For 16 crystals that contain zirconium, the mean nearest-neighbour distance, formation energy and density were calculated with PBEsol using VASP, and the results are collected in the following table. Unlike the other columns, the mean atomic mass does not come from the calculations. It is fixed by the formula of each crystal.

```
crystal             mean atomic mass (u)  mean nearest-neighbour distance (Å)  formation energy (eV/atom)  density (g/cm³)
CaZrCo4Si4 (C2/m)                  47.94                               2.3533                     -0.7654              5.8
Zr4Nb2C3N3 (P-3m1)                 52.40                               2.2572                     -1.3176              7.4
ZrHfTi2Si8 (Cm)                    49.18                               2.5208                     -0.6829              5.4
ZrPtPb3Se7 (I4mm)                 121.73                               2.6206                     -0.4081              7.5
Zr3TiO8 (R-3m)                     37.46                               2.1269                     -3.3562              6.0
MgZr2P3Cl (P4/mmm)                 47.88                               2.5872                     -1.0667              4.0
Ca4ZrHf3Te12 (P-1)                115.91                               2.8967                     -1.0697              6.5
Zr3HfSi4Ge4 (C222)                 71.25                               2.6748                     -0.6250              7.0
Zr3HfSe8 (Pm)                      90.33                               2.6826                     -1.2954              6.7
ZrVSnC (P3m1)                      68.22                               2.1683                      0.8393              6.0
ZrSn2Pb3O9 (Cmmm)                  72.95                               2.1709                     -1.8298              8.8
Zr2AlTlO6 (Amm2)                   50.98                               1.9682                     -2.6782              4.8
Zr4Ta3N7 (C2/m)                    71.84                               2.2089                     -1.5912             10.7
ZrHf3S8 (Pmm2)                     73.60                               2.5136                     -1.3761              6.2
ZrTiSi2 (Pm)                       48.82                               2.5271                     -0.9107              5.1
La2MgZrO6 (P2_1/c)                 48.93                               2.1433                     -3.4313              6.2
```

The density and the mean atomic mass broadly rise together. Where the density is higher, the mean atomic mass is usually higher too. The trend does not hold for every pair. For Zr4Nb2C3N3 the density is 7.4 g/cm³, higher than the 6.2 g/cm³ of ZrHf3S8, but the mean atomic mass of Zr4Nb2C3N3 is 52.40 u, which is lower than the 73.60 u found for ZrHf3S8. The lower density of ZrHf3S8 compared with Zr4Nb2C3N3 comes from the larger room its atoms take up, with a volume per atom of 19.75 Å³ against 11.74 Å³. This outweighs the higher mean atomic mass of ZrHf3S8, since density is mean atomic mass divided by volume per atom. Of the crystals listed, Zr4Ta3N7 has the highest density (10.7 g/cm³), while the lowest density belongs to MgZr2P3Cl (4.0 g/cm³).